# Crystals that contain magnesium: calculated band gap and mean nearest-neighbour distance

The band gap and mean nearest-neighbour distance shown here for 10 crystals that contain magnesium were not measured but calculated, with LDA+U as implemented in the unnamed code.

```
crystal,structure,band gap (eV),mean nearest-neighbour distance (Å)
MgZnSn6O8,P1,0.890,2.0749
MgCdTe2,Pmc2_1,1.474,2.7589
La2MgHfO6,R-3,4.274,2.1018
MgSn3O4,P-1,0.983,2.0725
La2MgTiO6,R-3,3.618,2.0318
Mg4Se3S,R3m,2.568,2.4938
MgTiO3,cubic perovskite,1.600,2.0469
MgO,rock salt,5.035,2.0796
La2MgSiO6,R-3,3.950,1.9394
La2MgGeO6,R-3,4.372,1.9974
```

No clear relation between the band gap and the mean nearest-neighbour distance was evident in this table. Among the crystals in the table, 4 contain lanthanum. Their mean band gap was 4.053 eV, while that of the others was 2.092 eV. Among these crystals, MgZnSn6O8 had the smallest band gap (0.890 eV) and MgO the largest (5.035 eV). Calculations of this kind did not establish whether all of these crystals could be made, and some of them existed only on paper.